# Crystals with the Heusler structure: computed lattice parameter a, shear modulus and elastic constant C12

We look at 14 crystals with the Heusler structure in this table. The lattice parameter a, shear modulus and elastic constant C12 were calculated with PET-MAD-S 1.6, using UPET.

```
crystal,a (Å),shear modulus (GPa),C12 (GPa)
InCuAu2,6.472,7,116.7
Li2AlAg,6.258,18,39.4
LiInAg2,6.586,17,60.4
NbAlRu2,6.158,114,124.5
LiIn2Ru,6.466,38,91.4
Al2NiRu,5.843,111,129.4
Al2RhRu,5.966,110,128.2
LaTlHg2,7.473,9,48.6
LiIn2Rh,6.458,39,85.1
TaAlRu2,6.149,120,124.9
PtWGe2,6.220,70,139.5
LaAlHg2,7.272,9,63.5
AlRu2Mo,6.097,86,167.8
LiAg2Sn,6.614,22,59.3
```

Compare the shear modulus with the lattice parameter a. On the whole, a higher shear modulus comes with a smaller lattice parameter a. Compare NbAlRu2 with Al2RhRu. The shear modulus is 114 GPa for NbAlRu2 and 110 GPa for Al2RhRu. By the tendency, you would expect the opposite of what we find: the lattice parameter a of NbAlRu2 is larger, 6.158 Å against 5.966 Å.